Crystals that contain tantalum: calculated transverse speed of sound, elastic constant C33, Poisson's ratio and formation energy

The transverse speed of sound, elastic constant C33, Poisson's ratio and formation energy of 15 crystals that contain tantalum were calculated with PBEsol, using the unnamed plane-wave code, and are collected in the table.

| crystal | transverse speed of sound (km/s) | C33 (GPa) | Poisson's ratio | formation energy (eV/atom) |
|---|---|---|---|---|
| Ta3MoN4 (P-6m2) | 4.03 | 811 | 0.245 | -1.1241 |
| TaMoC2 (P-3m1) | 4.22 | 680 | 0.246 | -0.1250 |
| HfTaNb2N4 (P-6m2) | 4.16 | 653 | 0.244 | -1.4196 |
| TaNbC2 (P-6) | 2.88 | 524 | 0.352 | -0.1127 |
| Hf2TaC2N (P-3m1) | 3.83 | 516 | 0.215 | -1.2482 |
| TaGaO4 (I4_1/amd) | 3.25 | 509 | 0.349 | -2.4053 |
| Zr2TaC2N (P-3m1) | 4.50 | 493 | 0.223 | -1.2359 |
| LaTaGe2O8 (I-4m2) | 3.17 | 413 | 0.338 | -2.3442 |
| Ta2Al3Pt (P6_3/mmc) | 3.15 | 372 | 0.249 | -0.6226 |
| Ta8Pt (I4/mmm) | 2.17 | 304 | 0.335 | -0.1956 |
| Ta3Co2Cu (P4/mmm) | 2.10 | 302 | 0.371 | -0.0467 |
| TaMoC2 (R3m) | 2.27 | 301 | 0.406 | 0.2150 |
| Ta6Nb (R-3) | 2.03 | 299 | 0.355 | 0.0041 |
| ScTaMnCo (P4mm) | 2.78 | 298 | 0.311 | -0.2294 |
| TaAlCu2 (P4/mmm) | 2.64 | 204 | 0.315 | -0.1172 |

- The data show a tendency for the transverse speed of sound to be higher in crystals whose elastic constant C33 is higher.
- Ta3MoN4 and Zr2TaC2N depart from this tendency. Ta3MoN4 has the higher elastic constant C33 (811 GPa against 493 GPa), yet its transverse speed of sound (4.03 km/s) is lower than that of Zr2TaC2N (4.50 km/s).
- Among the entries, the highest elastic constant C33 belongs to Ta3MoN4, at 811 GPa, and the lowest to TaAlCu2, at 204 GPa.
- A mean elastic constant C33 of 618 GPa is found for the 4 crystals that contain nitrogen, against 382 GPa for the rest.